Table of maximum shift of a host atom and outward shift of the neighbours for oxygen vacancies

This entry covers 14 oxygen vacancies. Their maximum shift of a host atom and outward shift of the neighbours were calculated with SevenNet-l3i5, using SevenNet.

| crystal | crystal structure | defect | max. shift of a host atom (Å) | mean outward shift of neighbours (Å) |
|---|---|---|---|---|
| GeSn3O8 | R-3 | O vacancy (next to 1 Ge and 2 Sn), cell of 23 atoms | 0.5 | 0.00 |
| SnSiO4 | P2_1 | O vacancy (site 3 of 4), cell of 23 atoms | 0.6 | 0.03 |
| Zn3AlInO6 | R3m | O vacancy (site 4 of 6), cell of 32 atoms | 0.1 | 0.13 |
| HfTi2GeO8 | C222 | O vacancy (next to 1 Ge, 1 Hf and 1 Ti), cell of 35 atoms | 0.4 | 0.05 |
| NaLiTaNbO6 | C2 | O vacancy (site 3 of 3), cell of 29 atoms | 0.3 | 0.20 |
| ZrHf2TiO8 | Pm | O vacancy (next to 2 Hf and 1 Zr), cell of 23 atoms | 0.5 | 0.20 |
| Ba2NbFeO6 | Amm2 | O vacancy (next to 1 Nb), cell of 29 atoms | 0.2 | 0.15 |
| Sr4AlMoO8 | Cmmm | O vacancy (next to 1 Mo), cell of 27 atoms | 0.2 | 0.02 |
| AlGaO3 | C2/m | O vacancy (next to 2 Al and 1 Ga), cell of 29 atoms | 0.2 | -0.18 |
| ZnGaTlO4 | R3m | O vacancy (next to 1 Ga), cell of 27 atoms | 0.4 | 0.28 |
| SrGe2PbO6 | P4/mmm | O vacancy (site 1 of 2), cell of 29 atoms | 0.4 | -0.05 |
| YAlO3 | R32 | O vacancy (next to 2 Al and 2 Y), cell of 39 atoms | 0.3 | -0.02 |
| Sc6In2O | Fm-3m | O vacancy, cell of 35 atoms | 0.0 | -0.01 |
| Ta2O5 | Cmmm | O vacancy (site 3 of 3), cell of 27 atoms | 0.2 | 0.24 |

The O vacancy in ZnGaTlO4 has the largest outward shift of the neighbours in the table, at 0.28 Å. The O vacancy in AlGaO3 has the smallest, at -0.18 Å. No clear link between outward shift of the neighbours and maximum shift of a host atom appears here. The 4 crystals that contain aluminium have a mean outward shift of the neighbours of -0.01 Å. The others have a mean of 0.11 Å.